### Minimum direct gap and density of crystals of three elements

Each row gives the calculated minimum direct gap and density of one of 9 crystals of three elements (AM05, VASP).

| crystal | minimum direct gap (eV) | density (g/cm³) |
|---|---|---|
| NaHO (P2_1/m) | 3.00 | 2.03 |
| NaCuCl2 (P4/mmm) | 1.39 | 3.51 |
| TiSiC2 (P6_3mc) | 0.99 | 3.60 |
| ScGa3N4 (P-43m) | 2.60 | 5.34 |
| SnSiO4 (Pnc2) | 2.51 | 5.95 |
| Ge3SnTe4 (C2/m) | 0.22 | 6.47 |
| LaNbO4 (P-4m2) | 2.08 | 6.62 |
| YTaO4 (P-4m2) | 2.80 | 8.20 |
| LuNbO4 (P-4m2) | 1.99 | 8.29 |

LuNbO4 has the highest density in the table, 8.29 g/cm³, and NaHO the lowest, 2.03 g/cm³. Sorting by minimum direct gap gives no clear order in density.